Calculated interlayer binding energy and band gap of sheets that contain germanium

We calculated the interlayer binding energy and band gap of 6 sheets that contain germanium. The method was rev-vdW-DF2, and the program was Quantum ESPRESSO. The results are in the table.

```
crystal,form,binding energy of the two layers (J/m²),band gap (eV)
GeSe,"turned 180°, Ge over Ge",0.2513,1.000
GeSb2S4,"parallel, S over Sb",0.2880,0.000
Ge2Sb2S5,"parallel, S over Sb",0.2801,0.554
GeIBr,"parallel, I over Ge",0.2056,1.881
GeBiSbS4,"parallel, S over Ge",0.2894,0.000
Sc2GeTe2Se2,"parallel, Se over Ge",0.2733,0.000
```

Band gap and interlayer binding energy tended to move in opposite directions. A larger band gap usually came with a lower interlayer binding energy. An exception appeared with Ge2Sb2S5. Its band gap of 0.554 eV exceeded the 0.000 eV of Sc2GeTe2Se2. Its interlayer binding energy of 0.2801 J/m² was nonetheless higher than that of Sc2GeTe2Se2, which was 0.2733 J/m².